We calculated the band gaps of 13 crystals that contain indium. The method was PBE0@PBE. The calculations ran in GPAW 26.7.0. Before these calculations, all structures were relaxed with PBEsol. The column with the mean atomic mass needs no calculation. The formula determines it.

\begin{tabular}{lrrr}
\hline
crystal & structure & band gap (eV) & mean atomic mass (u) \\
\hline
GaInO3 & P6\_3/mmc & 3.9 & 46.5 \\
AlIn2N3 & P6\_3mc & 2.1 & 49.8 \\
InBN2 & P3m1 & 2.5 & 38.4 \\
AlGaInSb3 & Cm & 1.6 & 96.1 \\
In2Te3 & P6\_1 & 2.1 & 122.5 \\
Al3In2As5 & C2 & 2.4 & 68.5 \\
AlIn3N4 & Pmm2 & 1.9 & 53.4 \\
AlGa3In2P6 & Cm & 2.7 & 54.3 \\
AlIn3Sb4 & Pmm2 & 1.3 & 107.3 \\
AlGa2In3P6 & P3m1 & 2.2 & 58.1 \\
Al2GaInN4 & P-42m & 3.7 & 36.8 \\
Al2Ga3InP6 & P-4m2 & 2.7 & 47.0 \\
Ga2In2SiO8 & C2/m & 4.3 & 40.4 \\
\hline
\end{tabular}

The band gap ranges from 1.3 eV for AlIn3Sb4 to 4.3 eV for Ga2In2SiO8. As a rule, a higher mean atomic mass goes with a smaller band gap in this table.

The tendency does not hold for Al3In2As5 and AlIn3N4. The mean atomic mass of Al3In2As5 is 68.5 u, that of AlIn3N4 is 53.4 u. The band gap of Al3In2As5 is 2.4 eV, that of AlIn3N4 is 1.9 eV, so it is larger for Al3In2As5. GaInO3 and InBN2 also depart from the tendency: GaInO3 has the higher mean atomic mass (46.5 u against 38.4 u), yet its band gap is larger (3.9 eV against 2.5 eV). Group the crystals by whether they contain gallium. There are 7 that do, with a mean band gap of 3.0 eV. The others have a mean band gap of 2.0 eV.